Computed formation energy and Fermi velocity for a set of crystals of space group F-43m that contain germanium

Using SIESTA 5.4.2, we computed the formation energy and Fermi velocity of 6 crystals of space group F-43m that contain germanium at the PBEsol level. The results are listed in the table.

```
crystal	formation energy (eV/atom)	mean Fermi velocity (×10⁵ m/s)
Zn2AuGe	0.0919	9.781
Ag2AuGe	0.0154	10.480
BeCoNiGe	-0.3140	3.650
Li2CuGe	-0.3253	9.527
Li2AgGe	-0.3513	9.574
Li2AuGe	-0.5110	9.965
```

Among the crystals considered, Ag2AuGe has the highest Fermi velocity (10.480 ×10⁵ m/s), whereas BeCoNiGe has the lowest Fermi velocity (3.650 ×10⁵ m/s). The formation energy does not follow the Fermi velocity in any clear way across the table.